# Screening of crystals of space group Pmmm that contain copper: maximum zone-centre phonon frequency without LO shift and lattice parameter b

The 9 crystals of space group Pmmm that contain copper considered here were each calculated with r2SCAN, using the unnamed plane-wave code, and their maximum zone-centre phonon frequency without LO shift and lattice parameter b are collected in the table.

```
crystal      max. phonon at Γ, no LO shift (cm⁻¹)  b (Å)
Zn2NiCu                                       245   3.36
NiCuPdSn                                      226   3.78
TiTaCu2                                       275   3.80
TiNbCu2                                       271   3.87
CoCuAgSn                                      210   3.96
NiCuPd4Sn2                                    216   4.03
Cu2AuPd6Sn3                                   195   4.05
AlCuSnAs2                                     312   4.14
AlCuPbAs2                                     259   5.09
```

Within this set, the lattice parameter b offers no reliable guide to the maximum zone-centre phonon frequency without LO shift. Crystals that contain palladium, 3 in number, show a mean maximum zone-centre phonon frequency without LO shift of 212 cm⁻¹, while the others show 262 cm⁻¹.